The table lists the net spin moment per atom outside the frozen 4f shells and band gap on the k-point mesh of 7 crystals that contain oxygen, which I calculated with r2SCAN in VASP. Before these calculations, the structures were relaxed with PBE+U. Gaps under 0.1 eV are given as zero.

| crystal | structure | net moment per atom, without frozen 4f (μB) | gap on the k-point mesh (eV) |
|---|---|---|---|
| CaPrCrO4 | Cmc2_1 | 0.00 | 2.5 |
| ErVO3 | Pnma | 0.00 | 0.7 |
| NdFe3Co4O12 | P1 | 0.05 | 0.1 |
| Dy2CoPtO6 | P2_1/c | 0.30 | 1.4 |
| TbNi2O4 | Cmcm | 0.43 | 0.0 |
| Ba2Pr2Co4O11 | I4/mmm | 0.60 | 0.0 |
| SrHoMn2O6 | Pmn2_1 | 0.70 | 0.0 |

Broadly, the band gap on the k-point mesh falls as the net spin moment per atom outside the frozen 4f shells rises across the table, though not in every case. An exception to this tendency: Dy2CoPtO6 has a net spin moment per atom outside the frozen 4f shells of 0.30 μB, above the 0.00 μB of ErVO3, but its band gap on the k-point mesh (1.4 eV) is larger than that of ErVO3 (0.7 eV).